Band gaps of crystals of space group Fd-3m

For 7 crystals of space group Fd-3m, the table gives the band gaps. The calculations used LDA as implemented in GPAW. The crystal structures had been relaxed beforehand with PBE. Unlike the other columns, the mean atomic mass comes from the formula, not from the calculations.

```
crystal,mean atomic mass (u),band gap (eV)
NiIr,125,0.0
CsW2Se6,108,0.0
AuO2,76,0.0
SnS2,61,1.0
CsAlO2,48,4.1
RbAlO2,36,3.1
KAlO2,25,2.7
```

The band gap increases steadily down the group (KAlO2 2.7 eV, RbAlO2 3.1 eV, CsAlO2 4.1 eV). Where the mean atomic mass is higher, the band gap is usually smaller. For CsAlO2 and KAlO2 the order is not as expected. CsAlO2 has a higher mean atomic mass (48 u against 25 u) and a larger band gap (4.1 eV against 2.7 eV). Averaged over the 3 crystals that contain aluminium, the band gap is 3.3 eV. The other crystals average 0.2 eV.

LDA usually gives band gaps smaller than those measured.